# Band gaps computed for crystals that contain arsenic

Below are the band gaps of 13 crystals that contain arsenic. The calculations used RPBE as implemented in Elk. The crystal structures were relaxed with PBEsol before these calculations. The mean atomic mass was obtained from the formula and is not an output of the runs.

```json
[
  {"crystal": "K2Be2AsP", "structure": "P-6m2", "band gap (eV)": 0.95, "mean atomic mass (u)": 33.7},
  {"crystal": "Al4AsP3", "structure": "P-43m", "band gap (eV)": 1.36, "mean atomic mass (u)": 34.5},
  {"crystal": "Al2GaAsP2", "structure": "I-4m2", "band gap (eV)": 1.61, "mean atomic mass (u)": 43.4},
  {"crystal": "K2Be2SbAs", "structure": "P-6m2", "band gap (eV)": 0.60, "mean atomic mass (u)": 48.8},
  {"crystal": "K2Be2BiAs", "structure": "P-6m2", "band gap (eV)": 0.32, "mean atomic mass (u)": 63.4},
  {"crystal": "AlGa2As3", "structure": "P3m1", "band gap (eV)": 0.89, "mean atomic mass (u)": 65.2},
  {"crystal": "Al2GaSb2As", "structure": "I-4m2", "band gap (eV)": 0.53, "mean atomic mass (u)": 73.7},
  {"crystal": "In2AsP", "structure": "P-4m2", "band gap (eV)": 0.27, "mean atomic mass (u)": 83.9},
  {"crystal": "AgAsPI", "structure": "Pmm2", "band gap (eV)": 0.00, "mean atomic mass (u)": 85.2},
  {"crystal": "InAs", "structure": "wurtzite", "band gap (eV)": 0.00, "mean atomic mass (u)": 94.9},
  {"crystal": "InAs", "structure": "zinc blende", "band gap (eV)": 0.00, "mean atomic mass (u)": 94.9},
  {"crystal": "AuAsPI", "structure": "Pmm2", "band gap (eV)": 0.00, "mean atomic mass (u)": 107.4},
  {"crystal": "TaAs", "structure": "I4_1md", "band gap (eV)": 0.00, "mean atomic mass (u)": 127.9}
]
```

There is a tendency for the band gap to be smaller when the mean atomic mass is higher. Al2GaAsP2 and K2Be2AsP go against this tendency. Al2GaAsP2 has the higher mean atomic mass (43.4 u against 33.7 u), yet its band gap is larger: 1.61 eV against 0.95 eV. Expect band gaps from RPBE to be smaller than measured band gaps in most cases.